Below are minimum direct gap, ionisation energy and mean nearest-neighbour distance of 12 films with (11-20) faces that contain phosphorus. All values were calculated with PBE using the unnamed plane-wave code.

```
crystal,crystal structure,film,minimum direct gap (eV),ionisation energy (eV),mean nearest-neighbour distance (Å)
Al5P3N2(11-20),R3m,7.2 Å,1.631,5.45,2.09
Al5As3P2(11-20),R3m,6.0 Å,0.377,5.42,2.41
Al3As2P(11-20),P3m1,6.0 Å,0.460,5.42,2.41
AlGa2AsP2(11-20),P3m1,5.9 Å,0.611,5.40,2.38
Al4GaAs4P(11-20),R3m,6.0 Å,0.420,5.35,2.43
GaIn4P5(11-20),R3m,6.2 Å,0.905,5.27,2.50
AlGa2As2P(11-20),P3m1,6.0 Å,0.634,5.26,2.42
In2AsP(11-20),R3m,8.6 Å,0.997,5.07,2.58
Ga5As4P(11-20),R3m,8.1 Å,1.288,5.03,2.43
GaInSbP(11-20),R3m,6.4 Å,0.349,4.88,2.54
Ga2SbP(11-20),R3m,8.3 Å,1.084,4.86,2.45
K4ZnP2(11-20),R-3m,11.3 Å,0.568,2.70,2.79
```

The minimum direct gap is largest for Al5P3N2(11-20) at 1.631 eV and smallest for GaInSbP(11-20) at 0.349 eV. Sorting by mean nearest-neighbour distance gives no recognizable pattern in minimum direct gap. The mean nearest-neighbour distance barely differs between AlGa2As2P(11-20) (2.42 Å) and Ga5As4P(11-20) (2.43 Å). The minimum direct gap does: 0.634 eV against 1.288 eV.